## Density and mean nearest-neighbour distance calculated for crystals that contain copper

Listed here are 12 crystals that contain copper together with their density and mean nearest-neighbour distance, which were obtained from MACE-MPA-0 calculations in MACE. As for the mean atomic mass, it is fixed by the formula and does not depend on the calculations.

| crystal | mean atomic mass (u) | density (g/cm³) | mean nearest-neighbour distance (Å) |
|---|---|---|---|
| ZrCuPb2 (P4/nmm) | 142.29 | 10.792 | 2.90 |
| Cu2AgPt (P2) | 107.51 | 12.330 | 2.69 |
| NiCu8Pt3 (Pmmm) | 96.03 | 12.380 | 2.62 |
| Al2Cu3Ir3 (R-3m) | 102.66 | 12.324 | 2.58 |
| FeCo3Cu3Mo (P-4m2) | 64.90 | 9.073 | 2.53 |
| Al2CuPt2 (P3m1) | 101.53 | 10.499 | 2.52 |
| Ga2Cu3 (R-3m) | 66.02 | 8.079 | 2.49 |
| AlNi2Cu4Pt (R-3m) | 74.20 | 9.937 | 2.49 |
| Fe2CuAuAs2 (P-4m2) | 87.01 | 9.589 | 2.48 |
| Al6CoCu (P-6m2) | 35.55 | 4.040 | 2.45 |
| NbCuSe3 (C2/m) | 78.67 | 5.552 | 2.40 |
| CuWO4 (P-1) | 51.90 | 7.247 | 1.89 |

There is a general tendency for the density to be higher where the mean nearest-neighbour distance is larger. This does not hold for ZrCuPb2 compared with NiCu8Pt3. With a larger mean nearest-neighbour distance, 2.90 Å versus 2.62 Å, ZrCuPb2 nonetheless has a lower density, 10.792 g/cm³ versus 12.380 g/cm³. The crystals AlNi2Cu4Pt and Al6CoCu have almost the same mean nearest-neighbour distance, 2.49 Å and 2.45 Å, but clearly different values of density, 9.937 g/cm³ and 4.040 g/cm³. At the upper end of the range of mean nearest-neighbour distance lies ZrCuPb2 with 2.90 Å, and at the lower end CuWO4 with 1.89 Å.